### Results for crystals of space group Pmm2: density of states near the Fermi level and mean nearest-neighbour distance

The table lists the density of states near the Fermi level and mean nearest-neighbour distance of 10 crystals of space group Pmm2, which I calculated with rev-vdW-DF2 in VASP. Only the mean atomic mass is not a calculated quantity here, since it follows from the formula.

| crystal | DOS within 0.2 eV of the Fermi level (states/eV per atom) | mean atomic mass (u) | mean nearest-neighbour distance (Å) |
|---|---|---|---|
| GePb4C3 | 0.46 | 117.18 | 2.292 |
| SiPb2C | 0.35 | 113.62 | 2.244 |
| Cd4TeSeS2 | 0.16 | 90.04 | 2.711 |
| Ga2TeI2O | 0.15 | 89.47 | 2.554 |
| Cr2SbIBr2 | 0.49 | 85.41 | 2.591 |
| TiPbTeO2 | 0.11 | 82.93 | 2.244 |
| SiSnC2 | 0.34 | 42.70 | 1.860 |
| TiAlSb2O6 | 0.20 | 41.44 | 1.918 |
| Ni2SCl2O | 0.46 | 39.39 | 2.143 |
| Al2B2AsN3 | 0.22 | 24.07 | 1.641 |

- At the top of the range in mean nearest-neighbour distance is Cd4TeSeS2 with 2.711 Å, at the bottom Al2B2AsN3 with 1.641 Å.
- Broadly, the mean nearest-neighbour distance rises with the mean atomic mass across the table, though not in every case.
- This does not hold for SiPb2C and Cr2SbIBr2. With 113.62 u against 85.41 u, SiPb2C has the higher mean atomic mass, yet its mean nearest-neighbour distance is smaller: 2.244 Å against 2.591 Å.
- GePb4C3 likewise does not follow the tendency when compared with Cd4TeSeS2. Its mean atomic mass is higher (117.18 u versus 90.04 u), but its mean nearest-neighbour distance is smaller (2.292 Å versus 2.711 Å).

I cannot tell from calculations of this kind whether all of these crystals can be made, and some exist only on paper.